The table below gives calculated band gap and formation energy for 14 crystals of four elements, obtained with r2SCAN+D3(BJ) as implemented in the unnamed plane-wave code. The mean atomic mass is not a calculated result. It follows directly from the chemical formula.

```
crystal	structure	band gap (eV)	mean atomic mass (u)	formation energy (eV/atom)
Ga3Tl3TeSe5	Cm	0.5	112.06	-0.43
Ag2HgGeSe4	I-42m	0.0	100.61	-0.22
PtSnSe2S2	P2/m	1.0	89.31	-0.53
GaIn3Se3S	P3m1	1.0	85.39	-0.67
Ga4Te2SeS	Cm	1.0	80.64	-0.56
NaGaTeSe	P-6m2	0.0	74.82	-0.25
BaSrHf2O6	Cmmm	4.2	67.79	-3.68
Nb2W2MoS10	Cm	0.0	64.67	-1.12
Ca3Ag3AsP2	P-62m	0.0	64.52	-0.91
LaTi2AuO6	P4/mmm	1.5	52.76	-2.87
Al3GaIn4S12	R3	1.8	49.73	-0.98
BaSrTi2O6	Cm	2.4	41.67	-3.48
Sc3Zn2GaO8	R-3m	3.7	33.10	-2.90
Mg2SiSnO6	R3	4.5	29.14	-2.66
```

- Crystals with a higher mean atomic mass generally also have a higher formation energy, although the pattern is not without exceptions.
- The trend does not hold for BaSrHf2O6 and Al3GaIn4S12. Although BaSrHf2O6 has the higher mean atomic mass of the two (67.79 u versus 49.73 u), its formation energy of -3.68 eV/atom is lower than that of Al3GaIn4S12 (-0.98 eV/atom).
- Likewise, PtSnSe2S2 has a higher mean atomic mass than NaGaTeSe (89.31 u versus 74.82 u), whilst its formation energy is lower (-0.53 eV/atom versus -0.25 eV/atom).
- At -0.22 eV/atom, the formation energy of Ag2HgGeSe4 is the highest in the table, whereas that of BaSrHf2O6, at -3.68 eV/atom, is the lowest.
- The 5 crystals that contain oxygen have a mean formation energy of -3.12 eV/atom. For the remaining entries the mean is -0.63 eV/atom.